Table: maximum shift of a host atom and density of states near the Fermi level of point defects in crystals that contain magnesium

Below are 6 point defects in crystals that contain magnesium. Their maximum shift of a host atom and density of states near the Fermi level come from calculations with PBEsol, run in GPAW.

| crystal | crystal structure | defect | max. shift of a host atom (Å) | DOS within 0.4 eV of the Fermi level (states/eV per atom) |
|---|---|---|---|---|
| MgCuBi | half-Heusler | Bi vacancy, cell of 23 atoms | 0.2 | 0.278 |
| Li11Mg | P-6m2 | Mg-on-Li antisite (site 1 of 6), cell of 48 atoms | 0.0 | 0.445 |
| MgScB4 | Pmmm | B interstitial, cell of 25 atoms | 0.7 | 0.200 |
| MgCu4Sn | F-43m | Mg vacancy, cell of 23 atoms | 0.2 | 0.332 |
| MgIn2 | I4/mmm | Mg vacancy, cell of 26 atoms | 0.1 | 0.437 |
| MgAlB4 | Immm | Mg vacancy, cell of 23 atoms | 0.1 | 0.201 |

Of all the crystals here, the Mg-on-Li antisite in Li11Mg has the highest density of states near the Fermi level, with 0.445 states/eV per atom. The lowest density of states near the Fermi level is found for the B interstitial in MgScB4, with 0.200 states/eV per atom. Most crystals with a higher density of states near the Fermi level have a smaller maximum shift of a host atom. This is a tendency, not a strict rule.

Not every pair fits. Compare the Mg vacancy in MgCu4Sn (density of states near the Fermi level 0.332 states/eV per atom, maximum shift of a host atom 0.2 Å) with the Mg vacancy in MgAlB4 (density of states near the Fermi level 0.201 states/eV per atom, maximum shift of a host atom 0.1 Å). The density of states near the Fermi level is higher for the Mg vacancy in MgCu4Sn, and yet the maximum shift of a host atom is larger. The B interstitial in MgScB4 has a density of states near the Fermi level of 0.200 states/eV per atom and the Mg vacancy in MgAlB4 one of 0.201 states/eV per atom, so the two are nearly equal in this respect. Their maximum shift of a host atom tells a different story: 0.7 Å for the B interstitial in MgScB4, 0.1 Å for the Mg vacancy in MgAlB4.